### Computed values for crystals that contain cobalt: density, density of states at the Fermi level and volume per atom

For each of 8 crystals that contain cobalt, the table gives the density, density of states at the Fermi level and volume per atom as calculated with PBEsol in the unnamed plane-wave code.

| crystal | density (g/cm³) | DOS at the Fermi level (states/eV per atom) | volume per atom (Å³) |
|---|---|---|---|
| Gd2TiCoO6 (Fm-3m) | 7.95 | 1.039 | 10.8 |
| Co3Ni3W2 (Pmmm) | 13.15 | 1.137 | 11.4 |
| Mn4Co4CS (P4/mmm) | 7.05 | 1.152 | 11.8 |
| Co3Pd3Mo2 (Pmmm) | 11.03 | 1.228 | 12.9 |
| ZrCo2Si2 (I4/mmm) | 6.70 | 0.477 | 13.1 |
| CoRuSi4 (P4/mmm) | 5.56 | 0.413 | 13.6 |
| ZrTi2Co2 (I4/mmm) | 6.52 | 1.379 | 15.5 |
| Rb2CoSe2 (Ibam) | 4.30 | 0.834 | 30.0 |

The highest density in the table belongs to Co3Ni3W2, at 13.15 g/cm³, and the lowest to Rb2CoSe2, at 4.30 g/cm³. On the whole, a higher density goes with a smaller volume per atom. The tendency does not hold for Co3Ni3W2 and Gd2TiCoO6. Here the crystal with the higher density, Co3Ni3W2 (13.15 g/cm³ against 7.95 g/cm³), has the larger volume per atom (11.4 Å³ against 10.8 Å³). The atoms of Co3Ni3W2 take up more room than those of Gd2TiCoO6, yet Co3Ni3W2 is denser. The explanation is the mean atomic mass, 90.07 u for Co3Ni3W2 against 51.73 u for Gd2TiCoO6, since density is that mass divided by the volume per atom.